This table collects calculated effective electron mass and minimum direct gap for 8 crystals of four elements, obtained with PBE+D3 in SIESTA 5.4.2.

| crystal | structure | electron mass (mₑ) | minimum direct gap (eV) |
|---|---|---|---|
| Lu2AlGaO6 | R3 | 0.38 | 4.2 |
| MgZn2CdTe4 | P-4m2 | 0.11 | 1.4 |
| Mg3HgTeS3 | Cm | 0.17 | 1.1 |
| Mg2CdHg2S5 | I-4m2 | 0.15 | 1.1 |
| Al8Te3Se3S2 | Pm | 0.56 | 1.0 |
| MgCd5Se4S2 | P3m1 | 0.12 | 1.0 |
| Ga7InSe4S4 | Cm | 0.14 | 0.9 |
| Ba3In2Se3O3 | Imm2 | 0.33 | 0.4 |

No clear connection between the effective electron mass and the minimum direct gap can be seen in this table.